Here you will find 11 crystals that contain cobalt together with their maximum atomic spin moment, degree of spin polarisation near the Fermi level and density of states near the Fermi level. Every value comes from an r2SCAN+rVV10 calculation run in VASP 6.6.1. Structure relaxation was done in an earlier step, using PBE.

<table>
<tr><th>crystal</th><th>max. spin moment of an atom (μB)</th><th>degree of spin polarisation (%)</th><th>DOS within 0.2 eV of the Fermi level (states/eV per atom)</th></tr>
<tr><td>CoPd3 (Cu3Au type)</td><td>2.3</td><td>80.4</td><td>1.547</td></tr>
<tr><td>LaCo5 (P6/mmm)</td><td>1.8</td><td>78.0</td><td>1.331</td></tr>
<tr><td>Mn2CoGe (F-43m)</td><td>3.4</td><td>55.9</td><td>0.940</td></tr>
<tr><td>Co2NiPd (Pmmm)</td><td>2.0</td><td>69.3</td><td>0.864</td></tr>
<tr><td>Co5Ir (Amm2)</td><td>1.9</td><td>49.7</td><td>0.842</td></tr>
<tr><td>Co7SiGe (P3m1)</td><td>1.9</td><td>55.7</td><td>0.773</td></tr>
<tr><td>AlCo (R-3m)</td><td>1.8</td><td>48.9</td><td>0.615</td></tr>
<tr><td>Co4Cu3Ag (I4/mmm)</td><td>2.0</td><td>45.1</td><td>0.472</td></tr>
<tr><td>Co3RuSi3Ge (R3)</td><td>0.5</td><td>41.9</td><td>0.438</td></tr>
<tr><td>Hf2CoPt3Si4 (C222)</td><td>1.1</td><td>12.1</td><td>0.435</td></tr>
<tr><td>Fe4Co (I4/mmm)</td><td>2.8</td><td>43.9</td><td>0.429</td></tr>
</table>

Crystals with a higher degree of spin polarisation near the Fermi level tend to have a higher density of states near the Fermi level as well, though not in every case. The trend does not hold for Co2NiPd and Mn2CoGe. Co2NiPd has a higher degree of spin polarisation near the Fermi level than Mn2CoGe (69.3 % and 55.9 %). Its density of states near the Fermi level of 0.864 states/eV per atom is still lower than the 0.940 states/eV per atom of Mn2CoGe. At the upper end of the degree of spin polarisation near the Fermi level range is CoPd3, with 80.4 %. At the lower end is Hf2CoPt3Si4, with 12.1 %.